### Computed minimum direct gaps of crystals that contain hafnium

The table summarizes the minimum direct gaps computed for 13 crystals that contain hafnium, using the optB88-vdW method as implemented in CP2K 2026.2. The geometries used here were obtained from an earlier relaxation with PBE. The values of the mean atomic mass are derived from the composition alone and are not results of the calculations.

```
crystal            mean atomic mass (u)  minimum direct gap (eV)
ZrHf3O8 (Pmm2)                    62.89                    4.614
HfSi2O6 (C222)                    36.74                    5.164
ZrHfO4 (I4_1/a)                   55.62                    4.433
ZrHf3O8 (Amm2)                    62.89                    4.542
HfSi4C5 (P3m1)                    35.09                    1.216
HfTiO4 (P2_1/m)                   48.39                    3.423
HfO2 (P2_1/c)                     70.16                    4.143
ZrHfO4 (I-4m2)                    55.62                    4.351
HfTiO4 (Pmn2_1)                   48.39                    2.058
NaScHf2O6 (I-42m)                 52.09                    3.161
HfTiO4 (C2/m)                     48.39                    2.995
Zr3Hf3N8 (Imm2)                   65.80                    0.936
HfSiC2 (P3m1)                     57.65                    0.869
```

The minimum direct gaps range from 0.869 eV for HfSiC2 to 5.164 eV for HfSi2O6. A clear connection between minimum direct gap and mean atomic mass cannot be established from these data. The 10 crystals that contain oxygen show a mean minimum direct gap of 3.888 eV, compared with 1.007 eV for the remaining ones.